## Computed density and mean nearest-neighbour distance: crystals of two elements

For 8 crystals of two elements, the density and mean nearest-neighbour distance were calculated with SevenNet-l3i5. The calculations were run in SevenNet 0.13.0, and the results are collected in the table. The mean atomic mass column is obtained from the formula alone, not from the calculations.

```
crystal           density (g/cm³)  mean atomic mass (u)  mean nearest-neighbour distance (Å)
Hf2Hg (I4/mmm)               14.1                   186                               3.0800
Ag3Sb (Pmm2)                  9.1                   111                               2.9679
Zr2Al (I4/mcm)                5.5                    70                               2.8546
CoCu (NiAs type)              8.9                    61                               2.5019
LiAg (CsCl type)              5.9                    57                               2.7598
V3As (Pm-3n)                  7.1                    57                               2.4370
Ni2H (R-3m)                   8.4                    39                               1.8253
Li3Sb (Fm-3m)                 3.4                    36                               2.8380
```

A tendency can be seen for the mean atomic mass to be higher in crystals whose mean nearest-neighbour distance is larger. This does not hold for every pair. Li3Sb has a larger mean nearest-neighbour distance than V3As (2.8380 Å against 2.4370 Å), but a lower mean atomic mass (36 u against 57 u).